# Elastic constant C13, shear modulus and elastic constant C11 of crystals of space group P3m1

With PET-OMat-S+D3(BJ) in UPET 0.3.1, the elastic constant C13, shear modulus and elastic constant C11 were calculated for 7 crystals of space group P3m1. The results are listed in the table. Whether each of these crystals can actually be made is not shown by such calculations. Some are known only on paper.

| crystal | C13 (GPa) | shear modulus (GPa) | C11 (GPa) |
|---|---|---|---|
| Cd2HgTe3 | 27.5 | 10.6 | 58 |
| Mg3HgSeS3 | 39.8 | 15.9 | 77 |
| MgZn2CdSe4 | 37.0 | 19.2 | 81 |
| Al4Ga2Sb4AsP | 30.1 | 31.4 | 106 |
| TiSnSe2S2 | 13.5 | 16.7 | 111 |
| Be3HgSeS3 | 44.0 | 42.5 | 126 |
| B2SbAs | 29.4 | 96.9 | 252 |

The elastic constant C11 and the shear modulus tend to rise together. A higher elastic constant C11 is mostly found with a higher shear modulus. Against this tendency, the shear modulus of TiSnSe2S2 (16.7 GPa) is lower than that of MgZn2CdSe4 (19.2 GPa), although TiSnSe2S2 has a higher elastic constant C11 (111 GPa against 81 GPa). At the top of the range in shear modulus stands B2SbAs, with 96.9 GPa. At the bottom stands Cd2HgTe3, with 10.6 GPa.